The maximum shift of a host atom and defect formation energy of 9 point defects in crystals that contain lanthanum were computed at the r2SCAN level with the unnamed code. The table below collects the results.

```
crystal   crystal structure                                     defect  max. shift of a host atom (Å)  defect formation energy (eV)
La2O3                 P-3m1          La interstitial, cell of 31 atoms                           0.30                        14.416
La3SO3                  R-3                S vacancy, cell of 27 atoms                           0.03                         5.346
Th3LaZn2               Fmm2               La vacancy, cell of 23 atoms                           0.25                         2.478
La4Mg3Zn              Im-3m               La vacancy, cell of 31 atoms                           0.20                         2.026
LaH2               fluorite                H vacancy, cell of 47 atoms                           0.06                         1.548
LaPd2Ge2             I4/mmm               Pd vacancy, cell of 24 atoms                           0.07                         1.454
LaB5C                  P4mm  B vacancy (1-fold site), cell of 55 atoms                           0.16                         0.741
LaMo6S8                 R-3          La interstitial, cell of 31 atoms                           0.60                        -0.159
LaS               rock salt               La vacancy, cell of 31 atoms                           0.02                        -2.428
```

The maximum shift of a host atom showed no clear dependence on defect formation energy across the table. The calculated maximum shift of a host atom was largest for the La interstitial in LaMo6S8 (0.60 Å) and smallest for the La vacancy in LaS (0.02 Å). Defect energies were given for neutral defects, with atoms exchanged with the pure elements.